Table of defect formation energy and maximum shift of a host atom for point defects in crystals that contain oxygen

Listed here are 12 point defects in crystals that contain oxygen together with their defect formation energy and maximum shift of a host atom, each obtained from a MACE-MPA-0+D3(BJ) calculation in MACE 0.3.16.

| crystal | crystal structure | defect | defect formation energy (eV) | max. shift of a host atom (Å) |
|---|---|---|---|---|
| InCu7O4 | C2/m | Cu vacancy (site 4 of 4), cell of 23 atoms | 0.0 | 0.3 |
| Li3BrO | Pm-3m | Li interstitial, cell of 41 atoms | 0.3 | 0.9 |
| Sr2PdO3 | Immm | Sr interstitial, cell of 31 atoms | 1.3 | 0.6 |
| HfGeO4 | Cmmm | O interstitial, cell of 25 atoms | 1.4 | 0.7 |
| Hg2GeO4 | Fddd | O interstitial, cell of 29 atoms | 1.4 | 0.6 |
| ZrTi2Pb3O9 | Pmm2 | Pb vacancy (site 1 of 2), cell of 29 atoms | 3.9 | 0.5 |
| Zn3CdO4 | P3m1 | O vacancy (site 1 of 4), cell of 31 atoms | 4.4 | 0.4 |
| NbI2O | C2 | O vacancy, cell of 31 atoms | 4.9 | 0.2 |
| MgZn2CdO4 | R3m | O vacancy (next to 1 Cd and 3 Mg), cell of 31 atoms | 5.3 | 0.5 |
| ZrHf3O8 | I-42m | O vacancy (next to 1 Hf and 1 Zr), cell of 23 atoms | 5.9 | 0.2 |
| GeSn3O8 | P2/m | Sn vacancy (site 1 of 2), cell of 47 atoms | 11.4 | 0.1 |
| Cd2Sb2O7 | Fd-3m | Sb vacancy, cell of 43 atoms | 12.1 | 0.2 |

Among these crystals, the Sb vacancy in Cd2Sb2O7 has the highest defect formation energy, at 12.1 eV, and the Cu vacancy in InCu7O4 the lowest, at 0.0 eV. Taken as a whole, the table shows a tendency for the maximum shift of a host atom to be smaller in crystals whose defect formation energy is higher. For the O interstitial in HfGeO4 (defect formation energy 1.4 eV, maximum shift of a host atom 0.7 Å) and the Cu vacancy in InCu7O4 (defect formation energy 0.0 eV, maximum shift of a host atom 0.3 Å), the tendency fails: the higher defect formation energy belongs to the O interstitial in HfGeO4, yet its maximum shift of a host atom is larger. The 3 crystals that contain cadmium have a mean defect formation energy of 7.3 eV, and the others one of 3.4 eV.